# Table: outward shift of the neighbours, defect formation energy and maximum shift of a host atom of point defects in crystals that contain arsenic

This table holds the calculated outward shift of the neighbours, defect formation energy and maximum shift of a host atom of 9 point defects in crystals that contain arsenic. The calculations were done in UPET 0.3.1 at the PET-OMat-S level.

| crystal | crystal structure | defect | mean outward shift of neighbours (Å) | defect formation energy (eV) | max. shift of a host atom (Å) |
|---|---|---|---|---|---|
| Ni4As3Se5 | R3 | As-on-Ni antisite (next to 3 As and 3 Se), cell of 24 atoms | 0.2 | 1.68 | 0.20 |
| Ga2In3Sb2As3 | R3m | In-on-Ga antisite (next to 1 As and 3 Sb), cell of 30 atoms | 0.1 | 0.21 | 0.14 |
| AlIn2AsP2 | P3m1 | Al-on-As antisite, cell of 24 atoms | 0.0 | 1.93 | 0.09 |
| Al3As2P | P3m1 | P-on-Al antisite (next to 3 As and 1 P), +1.2% biaxial strain in the (0001) plane, cell of 24 atoms | 0.0 | 2.50 | 0.07 |
| NiPdAs | P-62m | Pd vacancy, cell of 26 atoms | 0.0 | 0.41 | 0.19 |
| Ga4Sb3As | Amm2 | As-on-Sb antisite (site 2 of 2), cell of 32 atoms | -0.1 | -0.29 | 0.14 |
| BAs | – | B vacancy, sheet, cell of 31 atoms | -0.1 | 1.30 | 0.14 |
| Al3SbAs2 | I-4m2 | As-on-Sb antisite, cell of 30 atoms | -0.1 | -0.76 | 0.14 |
| AlGa2AsP2 | P3m1 | P vacancy (next to 1 Al and 3 Ga), cell of 23 atoms | -0.1 | 3.18 | 0.43 |

Of all crystals here, the As-on-Sb antisite in Al3SbAs2 comes out with the lowest defect formation energy, -0.76 eV. At the other end is the P vacancy in AlGa2AsP2, with 3.18 eV. If you sort the crystals by outward shift of the neighbours, the defect formation energy does not rise or fall in any clear pattern. Among the entries, 3 crystals contain antimony. Their defect formation energy averages -0.28 eV, and that of the other crystals 1.83 eV. Each defect is neutral, and its energy assumes that atoms are exchanged with the pure elements.